For 12 crystals that contain iridium, the densities of states near the Fermi level were computed with LDA. The program used was Elk 10.4.9. The table summarises the results. Before these calculations were made, the structures were relaxed with PBE. We should point out that the mean atomic mass is simply obtained from the formula and was not calculated.

| crystal | structure | mean atomic mass (u) | DOS within 0.2 eV of the Fermi level (states/eV per atom) |
|---|---|---|---|
| FeIr3 | Cu3Au type | 158 | 1.514 |
| IrSi | CsCl type | 110 | 1.155 |
| CaIr2 | cubic Laves | 142 | 1.015 |
| BaIrO3 | cubic perovskite | 76 | 0.941 |
| TaCoIrRu | Pmmm | 133 | 0.866 |
| HfIr3 | Cu3Au type | 189 | 0.725 |
| Cu5Ir | R-3m | 85 | 0.631 |
| IrRuSiGe | P4mm | 99 | 0.506 |
| IrW | P4/mmm | 188 | 0.451 |
| TaIr3 | Cu3Au type | 189 | 0.380 |
| Al2Ir | P4/mmm | 82 | 0.325 |
| CoNiIr2Si4 | Pm | 77 | 0.306 |

We find no clear connection between density of states near the Fermi level and mean atomic mass among these crystals. Of the crystals in the table, FeIr3 has the highest density of states near the Fermi level, 1.514 states/eV per atom, and CoNiIr2Si4 has the lowest, 0.306 states/eV per atom.